## Elastic constant C12, Young's modulus and volume per atom of crystals with the cubic Laves structure

The table below lists the elastic constant C12, Young's modulus and volume per atom of 7 crystals with the cubic Laves structure, all calculated with LDA in SIESTA. Because LDA usually underestimates volumes slightly, the densities it gives are slightly too high.

| crystal | C12 (GPa) | Young's modulus (GPa) | volume per atom (Å³) |
|---|---|---|---|
| CaLi2 | 12.74 | 21.20 | 25.197 |
| Li2Y | 20.68 | 28.10 | 21.816 |
| NaAg2 | 51.96 | 82.75 | 19.389 |
| NaAu2 | 78.94 | 94.57 | 19.456 |
| NaCu2 | 58.49 | 114.25 | 14.253 |
| TiZn2 | 90.53 | 231.43 | 13.924 |
| HfIr2 | 229.76 | 394.53 | 15.999 |

As a rule, though not in every case, the crystals with a larger volume per atom are those with a lower Young's modulus. NaAu2 and NaAg2 run against this tendency. Although the volume per atom of NaAu2 is larger, 19.456 Å³ as against 19.389 Å³, its Young's modulus (94.57 GPa) is higher than that of NaAg2 (82.75 GPa).